Here are 11 crystals that contain gadolinium with their mean nearest-neighbour distance and density. The values were calculated with SevenNet-l3i5, using SevenNet 0.13.0. The mean atomic mass column did not need any calculation, since it comes straight from the chemical formula.

```
crystal    structure  mean atomic mass (u)  mean nearest-neighbour distance (Å)  density (g/cm³)
Gd2BiN        P4/nmm                134.37                                 2.52            9.342
GdNi5         P6/mmm                 75.12                                 2.49            9.148
GdNiRuSi2      I-4m2                 74.64                                 2.51            7.683
LaGdCuO4        I4mm                 60.53                                 2.17            7.280
LaGdCuO4        Cmcm                 60.53                                 2.17            7.250
LaGd2YO6        P3m1                 63.83                                 2.35            7.125
GdYO3           P3m1                 58.83                                 2.31            6.875
Gd2O3         P6/mmm                 72.50                                 2.34            6.125
NaGdO2      I4_1/amd                 53.06                                 2.35            6.055
GdAlGa2O6         Cm                 41.97                                 1.89            5.659
KGdSeO           R3m                 72.83                                 2.70            5.311
```

- Of the crystals in the table, KGdSeO has the largest mean nearest-neighbour distance (2.70 Å) and GdAlGa2O6 the smallest mean nearest-neighbour distance (1.89 Å).
- The mean atomic mass and the mean nearest-neighbour distance mostly move together in this table, with a higher mean atomic mass usually meaning a larger mean nearest-neighbour distance.
- Compare LaGdCuO4 (I4mm) with NaGdO2: the mean atomic mass is 60.53 u for LaGdCuO4 (I4mm) and 53.06 u for NaGdO2, so LaGdCuO4 (I4mm) has the higher mean atomic mass. Even so, its mean nearest-neighbour distance of 2.17 Å is smaller than the 2.35 Å of NaGdO2.

Calculations of this sort don't establish that each crystal can be made, and some of them exist only on paper.